### Crystals of space group C2 that contain sulfur and their calculated density, minimum direct gap and volume per atom

For 10 crystals of space group C2 that contain sulfur, the density, minimum direct gap and volume per atom were computed at the PBEsol level with GPAW. The results are collected in the table. Unlike the other values, the mean atomic mass follows from the chemical formula.

| crystal | density (g/cm³) | minimum direct gap (eV) | mean atomic mass (u) | volume per atom (Å³) |
|---|---|---|---|---|
| Te8S | 6.372 | 0.2 | 116.98 | 30.485 |
| ScAlCdTe2S2 | 4.184 | 1.9 | 71.95 | 28.558 |
| Ge2Se3S | 4.427 | 1.6 | 69.04 | 25.896 |
| ZnCd2S3 | 4.719 | 1.2 | 64.40 | 22.659 |
| Cs2AlGaS4 | 3.378 | 3.2 | 61.35 | 30.156 |
| AuAsP2S7 | 3.593 | 1.1 | 50.75 | 23.455 |
| Li2Ga2TeS3 | 3.538 | 2.4 | 47.14 | 22.122 |
| SiSnS4 | 2.850 | 1.6 | 45.84 | 26.704 |
| Cu4SiCS6 | 3.873 | 0.8 | 40.55 | 17.387 |
| LiAgP2S6 | 3.033 | 1.5 | 36.91 | 20.206 |

Crystals with a higher mean atomic mass tend to have a higher density as well. An exception is formed by Cs2AlGaS4 and Cu4SiCS6: the mean atomic mass of Cs2AlGaS4 (61.35 u) is higher than that of Cu4SiCS6 (40.55 u), yet its density (3.378 g/cm³) is lower than that of Cu4SiCS6 (3.873 g/cm³). That Cs2AlGaS4 is less dense than Cu4SiCS6 in spite of its heavier atoms is due to the space those atoms occupy. The volume per atom is 30.156 Å³, compared with 17.387 Å³ for Cu4SiCS6, and since density is the mean atomic mass divided by the volume per atom, this is sufficient to make Cs2AlGaS4 the less dense crystal. Among the crystals listed, Te8S has the highest density, at 6.372 g/cm³, and SiSnS4 the lowest, at 2.850 g/cm³. For the 3 crystals that contain tellurium, the density averages 4.698 g/cm³, whereas the remaining crystals average 3.696 g/cm³.